**Calculated densities of states near the Fermi level for crystals that contain silver**

I calculated the densities of states near the Fermi level of 8 crystals that contain silver with SCAN in VASP 6.6.1, and the results are in the table below. I should mention that the geometries were relaxed with PBE before these calculations were done. The mean atomic mass needs no calculation of this kind, since it follows from the formula of each crystal.

```
crystal             mean atomic mass (u)  DOS within 0.2 eV of the Fermi level (states/eV per atom)
Al4Ni2AgRu (R-3m)                   54.3                                                       0.28
AgGeN (P6_3mc)                      64.8                                                       0.04
CdNiAg3Se4 (P-43m)                  90.1                                                       0.55
NiAg2Pt (P3m1)                     117.4                                                       0.47
AgAu (R-3m)                        152.4                                                       0.27
AgW2 (Fmmm)                        158.5                                                       0.67
AgW3 (P2/m)                        164.8                                                       0.67
AgW4 (I4/mmm)                      168.6                                                       0.83
```

The density of states near the Fermi level ranges from 0.04 states/eV per atom for AgGeN to 0.83 states/eV per atom for AgW4. Looking down the columns, the crystals with the higher mean atomic mass usually also have the higher density of states near the Fermi level. Compare AgAu and CdNiAg3Se4: the mean atomic mass is higher for AgAu (152.4 u, against 90.1 u), but the density of states near the Fermi level is lower (0.27 states/eV per atom, against 0.55 states/eV per atom). For the 3 crystals that contain tungsten, the average density of states near the Fermi level is 0.72 states/eV per atom. For all the others it is 0.32 states/eV per atom.